The longitudinal speed of sound, c-axis phonon-limited resistivity at 300 K, electron–phonon coupling constant and electron mean free path at 300 K of crystals that contain silicon

The following table gathers 7 crystals that contain silicon. For each of them, the longitudinal speed of sound, c-axis phonon-limited resistivity at 300 K, electron–phonon coupling constant and electron mean free path at 300 K were obtained by calculation with PBEsol in the unnamed plane-wave code.

```
crystal    structure  longitudinal speed of sound (km/s)  c-axis phonon-limited resistivity at 300 K (μΩ cm)  electron–phonon coupling λ  electron mean free path at 300 K (nm)
NbWSi4        P4/mmm                                 7.5                                                  39                         0.2                                  14.18
ZrNi6Si4       P-6m2                                 6.8                                                  30                         0.4                                   4.82
TaNi6Si4       P-6m2                                 6.3                                                  25                         0.3                                   4.70
HfPdRuSi2      I-4m2                                 5.7                                                  15                         0.4                                   6.26
WMoSi2Ge2     P4/mmm                                 6.8                                                  13                         0.1                                  27.57
WSiGe         P4/nmm                                 6.3                                                  12                         0.1                                  26.78
W2SiGe         P-6m2                                 5.4                                                   9                         0.2                                  14.90
```

On the whole, the longitudinal speed of sound is higher where the c-axis phonon-limited resistivity at 300 K is higher. This is a tendency, not a strict law. Exceptions exist, and TaNi6Si4 and WMoSi2Ge2 provide one. Although TaNi6Si4 has the higher c-axis phonon-limited resistivity at 300 K of the two, 25 μΩ cm against 13 μΩ cm, its longitudinal speed of sound of 6.3 km/s is lower than that of WMoSi2Ge2, 6.8 km/s. Of all the crystals in the table, NbWSi4 has the highest longitudinal speed of sound, 7.5 km/s, and W2SiGe the lowest, 5.4 km/s.